# Lattice parameter a and density across a set of crystals with the bcc structure

For 9 crystals with the bcc structure, we calculated the lattice parameter a and density with PBE+D3(BJ) in VASP, and the results are listed in the table.

```
crystal,a (Å),density (g/cm³)
Ba,4.933,3.80
Au,3.256,18.95
Li,3.306,0.63
Cs,6.030,2.01
Ni,2.768,9.20
Rb,5.557,1.65
Zn,3.067,7.52
Rh,3.039,12.17
Al,3.186,2.77
```

Here lattice parameter a and density tend to go in opposite directions: where the lattice parameter a is larger, the density is mostly lower. A counterexample is Au, which has a larger lattice parameter a than Ni (3.256 Å against 2.768 Å) and still a density that is higher (18.95 g/cm³ against 9.20 g/cm³). The lattice parameter a hardly differs between Au (3.256 Å) and Li (3.306 Å). The density, on the other hand, does: 18.95 g/cm³ against 0.63 g/cm³. The lattice parameter a runs from 2.768 Å for Ni up to 6.030 Å for Cs.